This table contains 9 crystals that contain potassium together with their volume per atom, band gap and formation energy, each calculated with PBEsol as implemented in VASP.

\begin{tabular}{lrrr}
\hline
crystal & volume per atom (Å³) & band gap (eV) & formation energy (eV/atom) \\
\hline
Cs3KH4 (Pm-3m) & 29.056 & 1.3 & -0.1799 \\
KGa9Co2 (P6/mmm) & 16.976 & 0.0 & -0.2806 \\
K4AgAuP2 (Cm) & 27.250 & 1.0 & -0.4083 \\
K2Sb4S7 (C2/c) & 26.493 & 1.1 & -0.5681 \\
KCdI2Br (P4/mmm) & 37.543 & 0.0 & -1.0973 \\
K4SiSnO6 (P2\_1/m) & 15.761 & 2.7 & -1.9698 \\
KLaZrRuO6 (F-43m) & 12.802 & 0.0 & -2.5117 \\
KBe2BO3F2 (R-3c) & 11.847 & 6.2 & -2.8832 \\
KLaZrTiO6 (I-4) & 12.689 & 2.6 & -3.2083 \\
\hline
\end{tabular}

With 37.543 Å³, the volume per atom of KCdI2Br is the largest in the set. With 11.847 Å³, that of KBe2BO3F2 is the smallest. With some exceptions, the crystals with a larger volume per atom are also those with a higher formation energy. An exception is KCdI2Br: its volume per atom is larger than that of KGa9Co2 (37.543 Å³ against 16.976 Å³), yet its formation energy is lower (-1.0973 eV/atom against -0.2806 eV/atom).